Computed gap between filled and empty levels, outward shift of the neighbours and maximum shift of a host atom of gallium vacancies in crystals that contain nitrogen

For each of 7 gallium vacancies in crystals that contain nitrogen, the gap between filled and empty levels, outward shift of the neighbours and maximum shift of a host atom were calculated with PBEsol in Quantum ESPRESSO and entered in the table below.

```
crystal    crystal structure                                      defect  gap between filled and empty levels (eV)  mean outward shift of neighbours (Å)  max. shift of a host atom (Å)
GaAl3N4                P-43m                Ga vacancy, cell of 31 atoms                                      0.60                                  0.16                          0.162
Al2Ga3N5                  Cm  Ga vacancy (site 1 of 3), cell of 29 atoms                                      0.49                                  0.18                          0.194
GaN              zinc blende                Ga vacancy, cell of 31 atoms                                      0.28                                  0.18                          0.182
GaInN2                 P-4m2                Ga vacancy, cell of 31 atoms                                      0.03                                  0.32                          0.325
AlGaPN                  P3m1                Ga vacancy, cell of 35 atoms                                      0.00                                  0.26                          0.446
Al2GaInN4              P-42m                Ga vacancy, cell of 31 atoms                                      0.00                                  0.27                          0.284
Ga5InN6                 P3m1  Ga vacancy (site 2 of 5), cell of 35 atoms                                      0.00                                  0.29                          0.320
```

On the whole, the maximum shift of a host atom is smaller where the gap between filled and empty levels is larger. The Ga vacancy in GaInN2 and the Ga vacancy in Al2GaInN4 do not fit the pattern. With 0.03 eV, the Ga vacancy in GaInN2 has a larger gap between filled and empty levels than the Ga vacancy in Al2GaInN4 with 0.00 eV, yet the maximum shift of a host atom of the Ga vacancy in GaInN2 (0.325 Å) is larger than that of the Ga vacancy in Al2GaInN4 (0.284 Å). Of the crystals in the table, the Ga vacancy in AlGaPN has the largest maximum shift of a host atom, at 0.446 Å, and the Ga vacancy in GaAl3N4 the smallest, at 0.162 Å.